### Calculated volume per atom and formation energy of crystals that contain lithium

For 17 crystals that contain lithium, the volume per atom and formation energy given here were obtained from PW91 calculations carried out with SIESTA.

```
crystal             volume per atom (Å³)  formation energy (eV/atom)
LiTaO3 (R3c)                       10.86                      -2.904
LiMnPO4 (Pnma)                     11.01                      -2.217
Li4H3ClO3 (P2_1/m)                 11.53                      -1.751
LiMnPO4 (R-3)                      12.18                      -2.134
NaLiTaNbO6 (R3)                    12.36                      -2.772
LiNbO3 (C2/m)                      12.48                      -2.634
LiHf2AlO6 (Pmm2)                   12.90                      -2.954
Sr3LiTaO6 (R-3c)                   14.39                      -3.096
Ba2LiAgF6 (Fm-3m)                  15.06                      -3.255
Li18Si3Ge5 (P3m1)                  15.63                      -0.338
Li9Ge4 (P6_3/mmc)                  15.87                      -0.383
Li12Ag3Hg (Pm-3m)                  16.46                      -0.223
Li12AgHg3 (Pm-3m)                  16.59                      -0.330
LiAg (NiAs type)                   16.61                      -0.184
Li4Zr3Ti (I4mm)                    20.82                       0.099
Li2Sb2Se3S (Pm)                    24.24                      -0.663
LiLa3Ag4 (Im-3m)                   25.43                      -0.135
```

In general, a higher formation energy goes along with a larger volume per atom in this set. LiMnPO4 (Pnma) and Ba2LiAgF6 go against this: LiMnPO4 (Pnma) has the higher formation energy of the two (-2.217 eV/atom against -3.255 eV/atom), yet its volume per atom is smaller (11.01 Å³ against 15.06 Å³).

The comparison of Li4H3ClO3 with Sr3LiTaO6 yields an exception too, because the formation energy of Li4H3ClO3 is higher (-1.751 eV/atom against -3.096 eV/atom) and yet its volume per atom is smaller, 11.53 Å³ as opposed to 14.39 Å³ for Sr3LiTaO6. Among the entries, LiLa3Ag4 has the largest volume per atom at 25.43 Å³, while LiTaO3 has the smallest, at 10.86 Å³.